### Results for crystals that contain gallium: elastic constant C11, elastic constant C13 and formation energy

This table contains elastic constant C11, elastic constant C13 and formation energy of 6 crystals that contain gallium, computed at the r2SCAN level with VASP 6.6.1.

| crystal | C11 (GPa) | C13 (GPa) | formation energy (eV/atom) |
|---|---|---|---|
| Al3GaH12 (R-3m) | 85.03 | 10.68 | 0.02 |
| Ga2In5Sb7 (R3m) | 79.57 | 25.76 | −0.22 |
| Ga2SiS (I-42d) | 102.04 | 47.52 | −0.34 |
| GaBiTeO6 (P312) | 280.39 | 99.13 | −1.54 |
| YGaN2 (P3m1) | 199.98 | 103.50 | −1.03 |
| ScGaCu2O4 (P-3m1) | 229.34 | 107.93 | −2.05 |

Where the elastic constant C13 is higher, the formation energy is usually lower. An exception is seen for YGaN2 and GaBiTeO6: YGaN2 has the higher elastic constant C13 of the two (103.50 GPa against 99.13 GPa), yet its formation energy is higher (−1.03 eV/atom against −1.54 eV/atom). Al3GaH12 shows the highest formation energy of the table and ScGaCu2O4 the lowest.